We calculated the density and volume per atom of 8 crystals that contain sodium with PET-OMAD-S+D3(BJ), using UPET 0.3.1, and collected the results in the table below. Unlike the other columns, the mean atomic mass needs no calculation. The formula gives it.

```
crystal	density (g/cm³)	volume per atom (Å³)	mean atomic mass (u)
NaNbO3 (P4/mbm)	4.7	11.6	33
NaHS (P2_1/m)	2.0	15.5	19
Cs2NaYF6 (Fm-3m)	4.6	17.6	49
Na3LiVInO6 (P1)	3.4	13.9	28
Na4SrCaV8O24 (P422)	3.2	13.7	27
Na2O (Pn-3m)	1.7	20.1	21
NaBiTeSe (P3m1)	5.5	33.3	110
NaSbF6 (Fm-3m)	2.9	18.2	32
```

The volume per atom and the mean atomic mass show no clear relation in this table. In the table, 4 crystals contain oxygen. Their mean volume per atom is 14.8 Å³, compared with 21.1 Å³ for the rest.